Collected below are 13 films that contain oxygen and their surface energy, minimum direct gap and mean nearest-neighbour distance, each value the result of an HSE06 calculation in the unnamed plane-wave code.

```
crystal	crystal structure	film	surface energy (J/m²)	minimum direct gap (eV)	mean nearest-neighbour distance (Å)
Ca2SnO4(100)	Pbam	11.5 Å	1.6	3.144	2.124
In2O3(11-20)	R-3c	11.0 Å	1.4	2.012	2.092
CaSnO3(10-11)	R-3	9.1 Å	1.3	3.819	2.053
SnO2(110)	Pbcn	7.3 Å	1.3	3.178	1.989
NbGaO4(010)	P2/c	11.1 Å	1.1	4.364	1.880
ZrO2(110)	P2_1/c	3.6 Å	1.1	5.417	1.978
MgNiO3(0001)	R-3	9.0 Å	0.8	3.313	1.864
AlAgO2(10-10)	P6_3/mmc	5.0 Å	0.8	4.055	1.895
Sr3SiO(001)	Pnma	14.1 Å	0.6	0.415	2.640
ScVO4(001)	I4_1/a	13.2 Å	0.5	4.100	1.777
Ba2Cu2O3(100)	C2/m	19.4 Å	0.5	3.475	1.987
Ba4P2O(110)	Cmce	6.5 Å	0.4	1.277	2.740
Pb3O4(100)	Pbam	10.2 Å	0.2	2.657	2.197
```

Looking at minimum direct gap alone, ZrO2(110) leads with 5.417 eV, and Sr3SiO(001) trails with 0.415 eV. By and large, the larger the minimum direct gap, the smaller the mean nearest-neighbour distance. Not every pair fits. With a minimum direct gap of 5.417 eV, ZrO2(110) is ahead of MgNiO3(0001) at 3.313 eV, but its mean nearest-neighbour distance of 1.978 Å is larger than the 1.864 Å of MgNiO3(0001).